The table holds calculated net spin moment per atom and band gap on the k-point mesh for 10 crystals that contain oxygen. The method was r2SCAN, and the program was VASP 6.6.1. The crystal structures were relaxed beforehand with PBE+U. Zero stands for any gap under 0.1 eV. The mean atomic mass needs no calculation of the crystal. The formula is enough.

| crystal | net moment per atom (μB) | mean atomic mass (u) | gap on the k-point mesh (eV) |
|---|---|---|---|
| Al3NiO6 (Pc) | 0.10 | 23.6 | 0.00 |
| RbVB2O6 (Pmn2_1) | 0.00 | 25.4 | 2.49 |
| Mg2VGaO5 (Cc) | 0.22 | 27.7 | 0.29 |
| Ca3CrGaO6 (R-3c) | 0.00 | 30.7 | 2.16 |
| Rb2K2V5O12 (P-3m1) | 0.24 | 33.1 | 0.23 |
| Na2Nb4Mn2O13 (C2/m) | 0.00 | 35.0 | 1.41 |
| Sr3Mn2WO9 (P6_3mc) | 0.53 | 46.7 | 0.80 |
| La2FeO4 (Cmce) | 0.00 | 56.8 | 0.87 |
| Mn2Hg2OF6 (Fd-3m) | 0.88 | 58.3 | 0.00 |
| Tl2Co2O3 (P4_32_12) | 0.00 | 82.1 | 0.79 |

Split the table in two. The 3 crystals that contain manganese have a mean net spin moment per atom of 0.47 μB. The rest have 0.08 μB. The net spin moment per atom and the band gap on the k-point mesh mostly move in opposite ways. A crystal with a larger net spin moment per atom usually has a smaller band gap on the k-point mesh. Sr3Mn2WO9 has a larger net spin moment per atom than Al3NiO6 (0.53 μB against 0.10 μB). Yet its band gap on the k-point mesh is larger: 0.80 eV against 0.00 eV.